Calculations with SevenNet-0 in SevenNet were carried out for 10 point defects in crystals that contain aluminium. The table lists the resulting defect formation energy, maximum shift of a host atom and outward shift of the neighbours.

```
crystal,crystal structure,defect,defect formation energy (eV),max. shift of a host atom (Å),mean outward shift of neighbours (Å)
Ti2AlN,P6_3/mmc,"Al-on-N antisite, cell of 32 atoms",8.075,0.3,0.296
YAlO3,Imma,"Y vacancy, cell of 39 atoms",11.561,0.2,0.218
AlGaIn2O6,R3,"Al vacancy, cell of 39 atoms",11.037,0.2,0.201
Li3Al2GaO6,C2/m,"Li-on-Al antisite, cell of 36 atoms",6.142,0.2,0.135
AlGa2N3,Imm2,"Ga vacancy, cell of 29 atoms",7.555,0.1,0.122
Al3AsP2,C222,"As-on-Al antisite (next to 2 As and 2 P), cell of 24 atoms",1.563,0.1,0.064
Al4Ga3AsP6,R3m,"Ga-on-Al antisite (site 3 of 4), cell of 56 atoms",0.456,0.0,0.013
Al4GeO8,C2/m,"O vacancy (next to 2 Al and 1 Ge), cell of 25 atoms",5.447,0.3,0.009
AlCuS2,I-42d,"Al-on-Cu antisite, cell of 32 atoms",0.707,0.1,0.000
HfAl3,I4/mmm,"Hf vacancy, cell of 31 atoms",0.638,0.1,-0.075
```

In most cases, the crystals with the larger outward shift of the neighbours also showed the higher defect formation energy. The Ga-on-Al antisite in Al4Ga3AsP6 and the Al-on-Cu antisite in AlCuS2 went against this trend. The Ga-on-Al antisite in Al4Ga3AsP6 had the larger outward shift of the neighbours of the two (0.013 Å against 0.000 Å), yet its defect formation energy was lower: 0.456 eV against 0.707 eV. Of all entries, the Al-on-N antisite in Ti2AlN had the largest outward shift of the neighbours (0.296 Å) and the Hf vacancy in HfAl3 the smallest (−0.075 Å). Each defect was neutral, and the pure elements served as the reservoir for exchanged atoms in the energies.